# Mean nearest-neighbour distance and density of crystals of space group P-4m2 that contain ruthenium: calculated values

We calculated the mean nearest-neighbour distance and density of 19 crystals of space group P-4m2 that contain ruthenium using PET-OMat-S as implemented in UPET 0.3.1. The table below collects the values. The mean atomic mass in the table was not a result of the calculations. It followed directly from the chemical formula.

| crystal | mean nearest-neighbour distance (Å) | mean atomic mass (u) | density (g/cm³) |
|---|---|---|---|
| Lu2FeRuSi2 | 2.5513 | 93.84 | 8.8 |
| Co2Ni3Ru3 | 2.5537 | 74.64 | 10.4 |
| La2CuRuSb4 | 2.9461 | 116.18 | 7.6 |
| NiPd2RuGe2 | 2.4480 | 86.31 | 9.7 |
| TaCo3Ru3Mo | 2.6525 | 94.61 | 11.9 |
| FeNi3PtRu3 | 2.5625 | 91.28 | 12.0 |
| Co3Ni3Ru2 | 2.5406 | 69.38 | 9.9 |
| Ni2RuSi3 | 2.3422 | 50.45 | 6.2 |
| Sc2Ni3Ru3C2 | 2.1360 | 59.32 | 7.8 |
| MnCo2Ni4Ru | 2.5152 | 63.58 | 9.2 |
| Sc2Cu3Ru3C2 | 2.1579 | 60.78 | 7.7 |
| Ti2Al3Ru3 | 2.6646 | 59.99 | 6.8 |
| RuW7 | 2.5967 | 173.49 | 17.8 |
| Sc2Fe3Ru3C2 | 2.1291 | 58.47 | 7.8 |
| ScZrNi3Ru3 | 2.6877 | 76.93 | 9.0 |
| Zn2Co2Ru2SiGe | 2.5239 | 68.94 | 9.1 |
| HfVRu2O8 | 1.9805 | 46.63 | 6.2 |
| Ce2FeRuSi2 | 2.5918 | 82.22 | 7.1 |
| Sc2Co3Ru3C2 | 2.1233 | 59.39 | 8.0 |

Crystals with a higher mean atomic mass mostly had a larger mean nearest-neighbour distance as well. One exception was NiPd2RuGe2 compared with Ti2Al3Ru3. Its mean atomic mass was higher, at 86.31 u versus 59.99 u, but its mean nearest-neighbour distance, at 2.4480 Å, was smaller than the 2.6646 Å of Ti2Al3Ru3. A similar departure appeared when Lu2FeRuSi2 was set beside ScZrNi3Ru3. Although the mean atomic mass of Lu2FeRuSi2 was higher, at 93.84 u to 76.93 u, its mean nearest-neighbour distance was smaller, at 2.5513 Å against 2.6877 Å. Among these crystals, La2CuRuSb4 had the largest mean nearest-neighbour distance, at 2.9461 Å, and HfVRu2O8 the smallest, at 1.9805 Å.